Calculations with PBEsol in the unnamed plane-wave code supply the electron–phonon coupling constant and Young's modulus of the 12 crystals of two elements shown below.

| crystal | structure | electron–phonon coupling λ | Young's modulus (GPa) |
|---|---|---|---|
| PdSn2 | fluorite | 0.422 | 62.9 |
| InAg5 | P-62m | 0.213 | 73.2 |
| RhSn2 | fluorite | 0.440 | 93.3 |
| Sc3O | P6_322 | 0.527 | 131.6 |
| InPd5 | P-62m | 0.211 | 147.9 |
| Nb2Mo | I4/mmm | 0.502 | 168.4 |
| Ta3Nb | Fm-3m | 1.014 | 170.5 |
| TaNi | P4/nmm | 0.323 | 231.7 |
| TaPt | P4/nmm | 0.388 | 239.0 |
| TaRh | P4/mmm | 0.640 | 254.5 |
| TaIr | P4/mmm | 0.733 | 321.2 |
| W3Mo | Fm-3m | 0.312 | 386.0 |

The values of the Young's modulus and those of the electron–phonon coupling constant vary independently of one another, as far as this table shows. Of the crystals in the table, Ta3Nb has the largest electron–phonon coupling constant, at 1.014, and InPd5 the smallest, at 0.211.